## The band gap, linear thermal expansion coefficient at 300 K, elastic constant C13 and formation energy of crystals that contain antimony compared

For this exercise we take 6 crystals that contain antimony and tabulate their band gap, linear thermal expansion coefficient at 300 K, elastic constant C13 and formation energy, values that were calculated with r2SCAN using VASP 6.6.1. Whether every crystal in the list can be made is not something these calculations reveal, and some of them exist only on paper.

| crystal | band gap (eV) | linear thermal expansion at 300 K (×10⁻⁶/K) | C13 (GPa) | formation energy (eV/atom) |
|---|---|---|---|---|
| GaSb (wurtzite) | 0.388 | 6.6 | 21.30 | -0.22 |
| In2SbAs (R3m) | 0.000 | 6.2 | 27.25 | -0.29 |
| Ga4SbAs2P (P-42m) | 0.511 | 6.1 | 48.64 | -0.37 |
| In4SbAs2P (P-42m) | 0.000 | 5.0 | 42.48 | -0.32 |
| AlIn4Sb5 (I-4m2) | 0.364 | 4.8 | 35.06 | -0.23 |
| Al4SbAs2P (P-42m) | 0.952 | 4.0 | 53.45 | -0.52 |

Broadly speaking, the crystals with a higher elastic constant C13 are those with a smaller linear thermal expansion coefficient at 300 K, though the link is a tendency rather than a rule. One exception is Ga4SbAs2P compared with AlIn4Sb5. Its elastic constant C13 of 48.64 GPa exceeds the 35.06 GPa of AlIn4Sb5, while its linear thermal expansion coefficient at 300 K of 6.1 ×10⁻⁶/K is larger than the 4.8 ×10⁻⁶/K of AlIn4Sb5. The linear thermal expansion coefficient at 300 K ranges from 4.0 ×10⁻⁶/K for Al4SbAs2P up to 6.6 ×10⁻⁶/K for GaSb.